# Volume per atom and density in crystals with the diamond structure

I calculated the volume per atom and density of 16 crystals with the diamond structure with r2SCAN in the unnamed code, and the table below lists the results.

| crystal | volume per atom (Å³) | density (g/cm³) |
|---|---|---|
| Ga | 24.1 | 4.8 |
| Ru | 19.8 | 8.5 |
| In | 36.1 | 5.3 |
| Y | 41.2 | 3.6 |
| C | 5.6 | 3.5 |
| Co | 16.0 | 6.1 |
| As | 27.9 | 4.5 |
| Mn | 14.7 | 6.2 |
| Fe | 13.9 | 6.7 |
| Au | 28.0 | 11.7 |
| Pt | 23.4 | 13.8 |
| Ta | 27.8 | 10.8 |
| Hf | 33.9 | 8.8 |
| Cl | 32.9 | 1.8 |
| Si | 20.2 | 2.3 |
| I | 59.8 | 3.5 |

In this set the volume per atom does not follow the density in any clear way. The relation I use is simple: the mean atomic mass in u, divided by the volume per atom in Å³, times 1.6605, gives the density in g/cm³. The largest volume per atom here belongs to I, at 59.8 Å³. At the other end is C, with 5.6 Å³.